Table of ionisation energy, electron affinity and minimum direct gap for films that contain oxygen

The table lists 7 films that contain oxygen. For each, it gives the ionisation energy, electron affinity and minimum direct gap. The values were calculated with PBEsol in GPAW with local orbitals. The geometries came from an earlier relaxation with r2SCAN.

```
crystal	crystal structure	film	ionisation energy (eV)	electron affinity (eV)	minimum direct gap (eV)
ScOF(010)	P2_1/c	5.1 Å	4.0	1.17	2.782
Sb2O3(001)	Pccn	10.8 Å	4.8	3.13	1.871
Ba2YNbO6(110)	Fm-3m	9.0 Å	5.4	3.14	2.214
ScTaO4(100)	I-4m2	5.9 Å	6.4	4.33	2.258
SiO2(100)	I4_1/amd	7.0 Å	7.0	2.55	4.706
BiVO4(001)	I4_1/a	11.6 Å	7.2	5.12	2.115
Ta2O5(001)	C2/c	8.0 Å	8.3	5.39	2.984
```

Ta2O5(001) had the highest ionisation energy in the table, 8.3 eV. ScOF(010) had the lowest, 4.0 eV. Ionisation energy and electron affinity tended to rise together. A higher ionisation energy usually came with a larger electron affinity. The tendency failed for SiO2(100) and Ba2YNbO6(110). SiO2(100) had a higher ionisation energy (7.0 eV against 5.4 eV). But its electron affinity of 2.55 eV was smaller than the 3.14 eV of Ba2YNbO6(110).